The minimum direct gap, electron affinity and ionisation energy of films with (0001) faces

The values in the table below are the minimum direct gap, electron affinity and ionisation energy of 10 films with (0001) faces, calculated with WC using SIESTA. For the structures, I took the ones previously relaxed with PBEsol.

| crystal | crystal structure | film | minimum direct gap (eV) | electron affinity (eV) | ionisation energy (eV) |
|---|---|---|---|---|---|
| Cu3AuO2(0001) | R-3m | 8.7 Å | 0.30 | 5.21 | 5.51 |
| Ge3N4(0001) | P6_3/m | 7.7 Å | 0.80 | 4.99 | 5.79 |
| SiO2(0001) | P3_221 | 9.1 Å | 3.82 | 4.66 | 8.43 |
| Si(0001) | P6_3/mmc | 9.5 Å, H-capped | 1.42 | 3.80 | 4.59 |
| SiGe(0001) | R-3m | 12.8 Å, H-capped | 1.15 | 3.52 | 4.51 |
| TiZnO3(0001) | R-3 | 9.2 Å | 3.28 | 3.31 | 6.52 |
| Lu2O3(0001) | P-3m1 | 11.4 Å | 3.71 | 2.82 | 6.43 |
| Al2O3(0001) | R-3c | 4.3 Å | 3.58 | 2.17 | 5.75 |
| La2O3(0001) | P-3m1 | 6.0 Å | 4.19 | 1.33 | 5.47 |
| Y2O3(0001) | R-3c | 7.5 Å | 3.58 | 0.83 | 4.14 |

The minimum direct gap ranges from 0.30 eV for Cu3AuO2(0001) up to 4.19 eV for La2O3(0001). The electron affinity tends to move opposite to the minimum direct gap, in the sense that crystals whose minimum direct gap is larger mostly have a smaller electron affinity. Not every pair fits, though. SiO2(0001) has a minimum direct gap of 3.82 eV and TiZnO3(0001) one of 3.28 eV, so SiO2(0001) is the one with the larger minimum direct gap, and still its electron affinity of 4.66 eV is larger than the 3.31 eV of TiZnO3(0001). If you separate out the 7 crystals that contain oxygen, their mean minimum direct gap is 3.21 eV, against 1.12 eV for the remaining ones.